Calculations with SevenNet-l3i5 in SevenNet gave the mean nearest-neighbour distance and density shown here. The set covers 13 crystals that contain cadmium. Mean atomic mass is a property of the formula, not an output of the calculations.

| crystal | structure | mean nearest-neighbour distance (Å) | mean atomic mass (u) | density (g/cm³) |
|---|---|---|---|---|
| CdHgO2 | P4/nmm | 2.390 | 86.25 | 9.97 |
| Zr10AlCd6Sn | P-31m | 2.943 | 96.24 | 7.27 |
| CdTe | NiAs type | 3.076 | 120.00 | 6.84 |
| Cd2SeS | R-3m | 2.797 | 83.96 | 6.26 |
| ZnCdSn2O6 | Cm | 2.054 | 51.12 | 6.07 |
| Cd3AsP | P-6m2 | 2.613 | 88.63 | 5.66 |
| Cd3Te2Se | Imm2 | 2.759 | 111.90 | 5.43 |
| Cd4Te3S | Pmm2 | 2.729 | 108.06 | 5.34 |
| CsCdH3 | cubic perovskite | 2.347 | 49.67 | 5.06 |
| Cd3SeS2 | P3m1 | 2.591 | 80.05 | 4.85 |
| ZnCd4SeS4 | Cm | 2.502 | 72.22 | 4.69 |
| CdS | zinc blende | 2.572 | 72.23 | 4.58 |
| Cr2CdS4 | spinel | 2.440 | 49.23 | 4.16 |

In most cases, where the mean nearest-neighbour distance is larger, the mean atomic mass is higher. The trend fails for CdS against CdHgO2. Mean nearest-neighbour distance: 2.572 Å and 2.390 Å. Mean atomic mass: 72.23 u and 86.25 u. The mean atomic mass of CdS is lower despite the larger mean nearest-neighbour distance. One more exception concerns Zr10AlCd6Sn and Cd3Te2Se. The mean nearest-neighbour distance is 2.943 Å for Zr10AlCd6Sn and 2.759 Å for Cd3Te2Se, so it is larger for Zr10AlCd6Sn. The mean atomic mass is 96.24 u for Zr10AlCd6Sn and 111.90 u for Cd3Te2Se. So Zr10AlCd6Sn has the lower mean atomic mass here as well.

Not every crystal here is known to be makeable. Some exist only on paper. These calculations do not settle that question.